**The Poisson's ratio, bulk modulus, Young's modulus and volume per atom of crystals that contain sulfur compared**

Here we look at 7 crystals that contain sulfur. Their Poisson's ratio, bulk modulus, Young's modulus and volume per atom, given in the table, come from calculations with r2SCAN+D3(BJ) carried out in VASP 6.6.1.

```
crystal           Poisson's ratio  bulk modulus (GPa)  Young's modulus (GPa)  volume per atom (Å³)
CS2 (rutile)               0.3392                   6                   5.58                26.654
HfS2 (CdI2 type)           0.2166                  40                  67.21                22.180
HfPtS4 (P3m1)              0.2467                  45                  67.98                20.850
WS2 (R3m)                  0.2169                  63                 106.75                17.955
Si4TeS7 (P1)               0.2924                  15                  18.63                26.087
Ga2SeS (Cm)                0.2393                  27                  42.04                23.245
ZrSi3S8 (P-3m1)            0.2383                  43                  67.30                19.292
```

Broadly speaking, the crystals with a higher Young's modulus are those with a smaller volume per atom, though the link is a tendency rather than a rule. HfPtS4 and ZrSi3S8 go against this tendency. HfPtS4 has the higher Young's modulus (67.98 GPa against 67.30 GPa), yet its volume per atom is larger: 20.850 Å³ against 19.292 Å³. Of all the crystals in the table, CS2 has the largest volume per atom, 26.654 Å³, and WS2 the smallest, 17.955 Å³.